# Results for crystals that contain tungsten: densities of states near the Fermi level

Calculations with MS2 in VASP gave the densities of states near the Fermi level of the 6 crystals that contain tungsten listed here. The geometries had been relaxed with a different method, r2SCAN+D3(BJ), prior to these calculations. Mean atomic masses were taken from the formulas and did not come from the calculations.

| crystal | structure | DOS within 0.2 eV of the Fermi level (states/eV per atom) | mean atomic mass (u) |
|---|---|---|---|
| HfWS4 | P-6m2 | 0.219 | 82 |
| HfWTeS3 | P3m1 | 0.415 | 98 |
| TiWTeS3 | P3m1 | 0.430 | 76 |
| ReWS4 | P-6m2 | 0.602 | 83 |
| NbWS4 | P-6m2 | 0.447 | 67 |
| WSnTeS3 | P3m1 | 0.549 | 88 |

At 0.602 states/eV per atom, ReWS4 showed the highest density of states near the Fermi level of the table. HfWS4 showed the lowest density of states near the Fermi level, at 0.219 states/eV per atom. No clear relation between mean atomic mass and density of states near the Fermi level was seen in this table.

It was not shown by calculations of this kind that all of these crystals can be made, and some exist only on paper.